**Computed change in volume per atom and distance to the site's neighbours for a set of point defects in crystals that contain phosphorus**

For each of 11 point defects in crystals that contain phosphorus, the change in volume per atom and distance to the site's neighbours given in the table were obtained from PBEsol calculations carried out with VASP 6.6.1.

| crystal | crystal structure | defect | change in volume (%) | mean distance to neighbours (Å) |
|---|---|---|---|---|
| GaIn3SbP3 | Pmm2 | 16.7% Sn | 0.64 | 2.723 |
| AlGa2In3P6 | P3m1 | 16.7% Ge | 1.61 | 2.642 |
| In5AsP4 | R3m | 25% S | 3.03 | 2.610 |
| Al5As2P3 | R3m | Sn-doped, cell of 40 atoms | 1.24 | 2.593 |
| Al3SbAsP | P3m1 | 3.7% Si | -0.42 | 2.480 |
| PdP2 | C2/c | 6.25% Si | -0.13 | 2.309 |
| GaCuPCl | I2_12_12_1 | 25% Zn | 4.11 | 2.292 |
| AlB3P4 | P-4m2 | 25% Se | 4.49 | 2.122 |
| B2PN | Cm | 8.33% Zn | 10.07 | 1.936 |
| Na2CuP | Cmcm | C-doped, cell of 32 atoms | -1.99 | 1.884 |
| B6P5N | Cm | Si-doped, cell of 48 atoms | 1.83 | 1.846 |

With a distance to the site's neighbours of 2.723 Å, GaIn3SbP3 with 16.7% Sn stands at the top of the set. Si-doped B6P5N stands at the bottom, with 1.846 Å. No clear relation between distance to the site's neighbours and change in volume per atom is apparent in this table. Of the crystals in the table, 3 contain indium. Their distance to the site's neighbours averages 2.658 Å, against 2.183 Å for the others.